This table gives net spin moments per atom for 11 crystals that contain manganese. None of these values are measured. They come from r2SCAN+rVV10 calculations carried out in VASP. We took the structures as relaxed with PBE and did not relax them again. Keep in mind that the mean atomic mass is taken from the formula and is not an outcome of the calculations.

```
crystal     structure  net moment per atom (μB)  mean atomic mass (u)
Mg7Mn           Fm-3m                     0.528                  28.1
MnCoB2         Pmn2_1                     0.541                  33.9
MnGeO3            R-3                     0.000                  35.1
NbMnO4           Cmmm                     0.667                  35.3
MnFeO2       I4_1/amd                     2.225                  35.7
Mn2FeSnO6          R3                     1.295                  38.0
ZrMnO3            R-3                     0.000                  38.8
NaMn2InSe4      I-42m                     0.000                  70.4
BaMnSbF        P4/nmm                     0.000                  83.3
MnCdAsI          P3m1                     1.209                  92.3
MnHg        CsCl type                     0.000                 127.8
```

We see no clear trend connecting the mean atomic mass to the net spin moment per atom here.

Whether all of these crystals can be made is not something these calculations show, and some of them exist only on paper.